**Calculated elastic constant C11 and maximum zone-centre phonon frequency without LO shift of crystals of space group R-3m that contain bromine**

Listed in this table are 8 crystals of space group R-3m that contain bromine, together with their elastic constant C11 and maximum zone-centre phonon frequency without LO shift. All values were calculated with MACE-MPA-0 using MACE 0.3.16.

```
crystal	C11 (GPa)	max. phonon at Γ, no LO shift (cm⁻¹)
Hg2BiBr	29.87	63.67
Mg2BiBr	38.52	191.90
Zn2SbBr	43.45	134.03
Mg2SbBr	52.77	231.73
Cd2AsBr	56.90	126.72
Zn2AsBr	68.06	152.12
Mg2AsBr	84.44	261.28
Mg2PBr	100.73	291.98
```

The maximum zone-centre phonon frequency without LO shift ranges from 63.67 cm⁻¹ for Hg2BiBr to 291.98 cm⁻¹ for Mg2PBr. Taken as a whole, the table shows a higher maximum zone-centre phonon frequency without LO shift for crystals whose elastic constant C11 is higher.

An exception is found in Cd2AsBr and Mg2BiBr. The elastic constant C11 of Cd2AsBr is higher (56.90 GPa against 38.52 GPa), but its maximum zone-centre phonon frequency without LO shift, at 126.72 cm⁻¹, is lower than that of Mg2BiBr, at 191.90 cm⁻¹. Zn2AsBr and Mg2SbBr also run counter to the general trend: with 68.06 GPa against 52.77 GPa, Zn2AsBr has the higher elastic constant C11, while its maximum zone-centre phonon frequency without LO shift (152.12 cm⁻¹) is lower than that of Mg2SbBr (231.73 cm⁻¹). Of the crystals listed, 4 contain magnesium. Their mean maximum zone-centre phonon frequency without LO shift is 244.22 cm⁻¹, compared with 119.14 cm⁻¹ for the others.